## Computed volume per atom, maximum zone-centre phonon frequency without LO shift and density, crystals of space group P-4m2

The table lists the volume per atom, maximum zone-centre phonon frequency without LO shift and density of 11 crystals of space group P-4m2, calculated with r2SCAN in GPAW.

| crystal | volume per atom (Å³) | max. phonon at Γ, no LO shift (cm⁻¹) | density (g/cm³) |
|---|---|---|---|
| TiSiC2 | 11.78 | 768.2 | 3.522 |
| Si3C | 14.77 | 632.2 | 2.705 |
| Li2CrSe2 | 21.31 | 404.5 | 3.489 |
| Si7Sn | 21.78 | 494.0 | 3.005 |
| GaBSb2 | 23.02 | 525.8 | 5.844 |
| AlInAs2 | 25.49 | 352.6 | 4.750 |
| GaInAs2 | 25.55 | 247.8 | 5.433 |
| Ga2SbAs | 25.73 | 248.9 | 5.424 |
| Ge3Pb | 27.01 | 246.9 | 6.533 |
| ZnHg3Te4 | 33.56 | 169.7 | 7.283 |
| CsKMgSe2 | 34.26 | 255.4 | 3.434 |

CsKMgSe2 and TiSiC2 mark the two ends of the range in volume per atom, with 34.26 Å³ and 11.78 Å³. A larger volume per atom tends to come with a lower maximum zone-centre phonon frequency without LO shift. The trend does not always hold. GaBSb2 has a larger volume per atom than Li2CrSe2 (23.02 Å³ against 21.31 Å³), yet its maximum zone-centre phonon frequency without LO shift is higher: 525.8 cm⁻¹ compared with 404.5 cm⁻¹. Averaged over the 3 crystals that contain silicon, the volume per atom is 16.11 Å³. For the remaining crystals it is 26.99 Å³.